**Crystals that contain aluminium: net spin moment per atom and volume per atom**

Listed here are 7 crystals that contain aluminium, each with its net spin moment per atom and volume per atom as calculated in VASP at the r2SCAN+rVV10 level.

| crystal | structure | net moment per atom (μB) | volume per atom (Å³) |
|---|---|---|---|
| Y2Al3Fe | R-3m | 0.4 | 19.3 |
| VAlO3 | cubic perovskite | 0.4 | 9.2 |
| GdAlO3 | P3m1 | 1.4 | 12.3 |
| V2AlO4 | spinel | 0.7 | 10.1 |
| Lu2Al3Fe | R-3m | 0.4 | 18.2 |
| MnAl | P4/mmm | 1.3 | 13.2 |
| AlCo | WC type | 0.5 | 11.9 |

Knowing the volume per atom of a crystal here does not tell you much about its net spin moment per atom, since the two are not related in any obvious way.